The table lists the volume per atom and density of 19 crystals that contain zirconium, calculated with PBEsol in the unnamed code.

```
crystal              volume per atom (Å³)  density (g/cm³)
Zr3S (R-3c)                        21.077              6.0
ZrTiSiGe (Pm)                      16.469              6.0
Cs2ZrCl6 (Fm-3m)                   30.942              3.4
Zr2HfVN4 (Cmmm)                    11.016              8.8
Sr2ZrSnO6 (P4/mmm)                 13.736              5.8
ZrRuSi (Ima2)                      15.552              7.8
Ca2ZrHfO6 (P4/mmm)                 13.640              5.4
ZrAlCuAg (P4mm)                    16.135              7.5
ZrAs (rock salt)                   19.724              7.0
Zr2Al3C4 (P6_3/mmc)                11.844              4.9
Zr3TiO8 (Pmmm)                     10.404              6.0
Zr2Cu (I4/mmm)                     18.696              7.3
Zr3HfO8 (P-42m)                    11.054              7.3
ZrTiN2 (P2/m)                      10.584              6.6
ZrGeO3 (Amm2)                      13.986              5.0
Zr2Hf2C (P4/mmm)                   18.740              9.8
Zr2HfAlN (Cmcm)                    16.861              7.9
Zr2HfGeO8 (Pm)                     19.372              4.0
ZrTi3Si8 (Amm2)                    14.539              4.4
```

In this set, the density does not follow the volume per atom in any clear way. The density follows from two quantities: the mean atomic mass in u divided by the volume per atom in Å³, times 1.6605 for a result in g/cm³. A close match in volume per atom (19.724 Å³ for ZrAs, 19.372 Å³ for Zr2HfGeO8) does not carry over to density, which is 7.0 g/cm³ for ZrAs and 4.0 g/cm³ for Zr2HfGeO8.